The table below lists the work function and density of states near the Fermi level of 15 films with (110) faces, as calculated with rev-vdW-DF2 in CP2K 2026.2. Before the calculations, the structures were relaxed with PBEsol.

\begin{tabular}{lrrrr}
\hline
crystal & crystal structure & film & work function (eV) & DOS within 0.2 eV of the Fermi level (states/eV per atom) \\
\hline
CuAu3(110) & P4/mmm & 6.1 Å & 5.36 & 0.36 \\
Ti2FeRu(110) & – & 8 Å, Ru at the surface & 4.98 & 0.74 \\
Ti2ZnPd(110) & P4/mmm & 9.0 Å & 4.75 & 1.51 \\
WSiGe(110) & I4mm & 11.5 Å & 4.60 & 0.58 \\
ZnPdRuPb(110) & P4mm & 11.4 Å & 4.57 & 0.59 \\
Ti2FeCo(110) & – & 8 Å, Co at the surface & 4.53 & 0.53 \\
MoSiGe(110) & I4mm & 6.9 Å & 4.49 & 0.69 \\
Ga4Pt(110) & Ccce & 10.1 Å & 4.30 & 0.35 \\
TiWSi2Ge2(110) & F222 & 4.1 Å & 4.29 & 0.34 \\
TiAl2Cu(110) & P4/mmm & 4.0 Å & 4.23 & 0.91 \\
Hf4NbC5(110) & I4/mmm & 9.1 Å & 4.19 & 0.21 \\
YRh(110) & CsCl type & 4.8 Å & 3.56 & 0.56 \\
HfAl(110) & – & 12 Å, Hf at the surface & 3.45 & 0.92 \\
Ti(110) & fcc & 5.7 Å & 3.41 & 1.79 \\
ZrHf3Al4(110) & – & 12 Å, Zr at the surface & 3.29 & 0.90 \\
\hline
\end{tabular}

In these data the work function shows no consistent dependence on the density of states near the Fermi level. Averaged over the 3 crystals that contain hafnium, the work function is 3.64 eV. For the remaining crystals the average is 4.42 eV. TiAl2Cu(110) and ZrHf3Al4(110) have nearly the same density of states near the Fermi level, 0.91 states/eV per atom and 0.90 states/eV per atom, yet their work functions differ clearly, at 4.23 eV and 3.29 eV.